Computed band gap and mean nearest-neighbour distance of films that contain aluminium

The table below holds calculated values of band gap and mean nearest-neighbour distance for 8 films that contain aluminium. All of them come from r2SCAN runs in the unnamed plane-wave code.

```json
[
  {"crystal": "AlCu5Ag3(100)", "crystal structure": "–", "film": "8 Å, Ag at the surface", "band gap (eV)": 0.00, "mean nearest-neighbour distance (Å)": 2.523},
  {"crystal": "Al3As2P(11-20)", "crystal structure": "P3m1", "film": "4.0 Å", "band gap (eV)": 2.46, "mean nearest-neighbour distance (Å)": 2.339},
  {"crystal": "AlPd(110)", "crystal structure": "P2_13", "film": "10.3 Å", "band gap (eV)": 0.00, "mean nearest-neighbour distance (Å)": 2.525},
  {"crystal": "AlGa3As2P2(010)", "crystal structure": "Cm", "film": "9.8 Å", "band gap (eV)": 1.18, "mean nearest-neighbour distance (Å)": 2.366},
  {"crystal": "AlAu2(001)", "crystal structure": "I4/mmm", "film": "8.7 Å", "band gap (eV)": 0.00, "mean nearest-neighbour distance (Å)": 2.718},
  {"crystal": "Sr3Al2O6(101)", "crystal structure": "I4/mmm", "film": "11.0 Å", "band gap (eV)": 2.82, "mean nearest-neighbour distance (Å)": 2.022},
  {"crystal": "AlGa2In2P5(010)", "crystal structure": "Cm", "film": "7.9 Å", "band gap (eV)": 1.62, "mean nearest-neighbour distance (Å)": 2.376},
  {"crystal": "Al2In2S5O(100)", "crystal structure": "C2", "film": "13.6 Å", "band gap (eV)": 1.36, "mean nearest-neighbour distance (Å)": 2.217}
]
```

Al3As2P(11-20) and AlGa3As2P2(010) match closely in mean nearest-neighbour distance, 2.339 Å against 2.366 Å, but not in band gap, 2.46 eV against 1.18 eV. The mean nearest-neighbour distance and the band gap largely move in opposite directions. Al3As2P(11-20) and Al2In2S5O(100) go against this tendency: Al3As2P(11-20) has the larger mean nearest-neighbour distance (2.339 Å against 2.217 Å), yet its band gap is larger (2.46 eV against 1.36 eV).